I calculated the net spin moment per atom and Fermi velocity of 11 crystals with the Heusler structure with PBE in CP2K 2026.2, and the table below lists the results. The geometries come from an earlier relaxation with PBEsol. The column with mean atomic mass is taken from the formula, not from any calculation.

```
crystal  mean atomic mass (u)  net moment per atom (μB)  mean Fermi velocity (×10⁵ m/s)
MnPd2Sb                 97.38                     1.079                             5.6
MnPd2As                 85.67                     1.065                             5.6
MnNi2Sn                 72.76                     1.029                             4.7
MnGaNi2                 60.51                     1.030                             4.4
FeRu2Si                 71.52                     0.977                             3.5
VFeRu2                  77.23                     1.098                             3.2
MnRu2Si                 71.29                     0.754                             3.1
TaRu2W                 141.73                     0.206                             2.9
CoAg2Sn                 98.35                     0.396                             2.4
TaMn2Al                 79.45                     0.499                             2.4
MnFe2Si                 48.68                     0.750                             1.4
```

- The largest net spin moment per atom here belongs to VFeRu2, at 1.098 μB. At the other end is TaRu2W, with 0.206 μB.
- Crystals with a higher Fermi velocity mostly have a larger net spin moment per atom as well, though not without exceptions.
- MnNi2Sn does not fit this: its Fermi velocity is higher than that of VFeRu2 (4.7 ×10⁵ m/s against 3.2 ×10⁵ m/s), yet its net spin moment per atom is smaller (1.029 μB against 1.098 μB).